The table below lists the density, shear modulus and elastic constant C44 of 6 crystals that contain caesium, all calculated with r2SCAN in VASP 6.6.1.

```
crystal                    density (g/cm³)  shear modulus (GPa)  C44 (GPa)
Cs4TeS (R-3m)                          3.6                    4       5.40
Cs4SeS (R-3m)                          3.7                    5       6.43
CsSnI3 (cubic perovskite)              4.3                    9       5.10
Cs2AgAsBr6 (Fm-3m)                     4.7                   12      11.10
CsCdI3 (cubic perovskite)              4.9                   11       9.93
CsHgSb (P6_3/mmc)                      6.2                   13      10.05
```

There is a general trend in the table for the density to be higher where the shear modulus is higher. One exception is Cs2AgAsBr6. Its shear modulus is higher than that of CsCdI3 (12 GPa against 11 GPa), yet its density is lower (4.7 g/cm³ against 4.9 g/cm³). Among the crystals in the table, CsHgSb has the highest density at 6.2 g/cm³, and Cs4TeS has the lowest at 3.6 g/cm³.